## Crystals of space group P3m1: elastic constant C12, Young's modulus and phonon-limited resistivity at 300 K

The elastic constant C12, Young's modulus and phonon-limited resistivity at 300 K given here for 13 crystals of space group P3m1 are computed values. They come from PBEsol calculations carried out with the unnamed plane-wave code.

| crystal | C12 (GPa) | Young's modulus (GPa) | resistivity from phonons at 300 K (μΩ cm) |
|---|---|---|---|
| CuAgRhIr | 165.6 | 218 | 12.1 |
| HfNbN | 143.3 | 300 | 33.6 |
| ZrTa3Al2C2 | 106.4 | 303 | 21.6 |
| TaNbMoP3 | 117.7 | 333 | 24.4 |
| TaNb2WC2 | 155.3 | 343 | 19.9 |
| Ta3WC2 | 168.4 | 394 | 15.6 |
| NiIrRu2 | 200.4 | 397 | 9.5 |
| ZrNb2VN4 | 188.7 | 454 | 28.9 |
| HfTiWC3 | 141.3 | 512 | 69.4 |
| Ta2Nb2CN3 | 220.9 | 521 | 60.6 |
| Nb4MoCN4 | 205.9 | 528 | 37.0 |
| Ta2NbCN2 | 205.0 | 535 | 18.9 |
| Nb2W2CN3 | 225.2 | 600 | 14.8 |

In this table, Young's modulus and elastic constant C12 mostly rise together. A few crystals may depart from this. The trend does not hold for TaNbMoP3 and CuAgRhIr. TaNbMoP3 has a higher Young's modulus than CuAgRhIr (333 GPa and 218 GPa). Its elastic constant C12 of 117.7 GPa is still lower than the 165.6 GPa of CuAgRhIr. HfTiWC3 and Ta3WC2 form another exception. The Young's modulus of HfTiWC3 (512 GPa) is higher than that of Ta3WC2 (394 GPa). The elastic constant C12 of HfTiWC3 (141.3 GPa) is, however, lower than that of Ta3WC2 (168.4 GPa). Of all crystals listed, Nb2W2CN3 has the highest Young's modulus (600 GPa). CuAgRhIr has the lowest Young's modulus (218 GPa). The mean Young's modulus is 490 GPa for the 6 crystals that contain nitrogen. It is 357 GPa for all other crystals listed.